**Summary of calculated maximum atomic spin moment and defect formation energy in point defects in crystals that contain chromium**

Below are 8 point defects in crystals that contain chromium with their maximum atomic spin moment and defect formation energy, each calculated with r2SCAN using VASP.

```
crystal     crystal structure                                               defect  max. spin moment of an atom (μB)  defect formation energy (eV)
CrFeO3                    R-3                  Fe-on-Cr antisite, cell of 40 atoms                             4.017                          1.79
CrGeTe3                     –           Te-on-Cr antisite, sheet, cell of 30 atoms                             3.452                          2.29
Cr2FeS4                spinel                     S interstitial, cell of 29 atoms                             3.361                          1.97
Cr2CdSe4               spinel                  Cd-on-Cr antisite, cell of 28 atoms                             3.169                          1.78
TaCr3Ag2S8               R-3m  S vacancy (next to 1 Ag and 3 Cr), cell of 27 atoms                             3.097                          2.57
CrAg2O2                 P-3m1                          O vacancy, cell of 34 atoms                             2.922                          4.29
Cr2CoO4                spinel                          O vacancy, cell of 27 atoms                             2.858                          5.62
ZnCr2O4              I4_1/amd                     O interstitial, cell of 29 atoms                             2.834                          2.43
```

In this table, the O vacancy in Cr2CoO4 has the highest defect formation energy, at 5.62 eV, and the Cd-on-Cr antisite in Cr2CdSe4 the lowest, at 1.78 eV. As a rule, the maximum atomic spin moment is smaller where the defect formation energy is higher, with some exceptions. Compare the Te-on-Cr antisite in CrGeTe3 and the Cd-on-Cr antisite in Cr2CdSe4. The defect formation energy is higher for the Te-on-Cr antisite in CrGeTe3 (2.29 eV against 1.78 eV), but the maximum atomic spin moment of the Te-on-Cr antisite in CrGeTe3 is larger (3.452 μB against 3.169 μB), contrary to the trend.

For the defect energies, the defects are neutral and atoms are exchanged with the pure elements.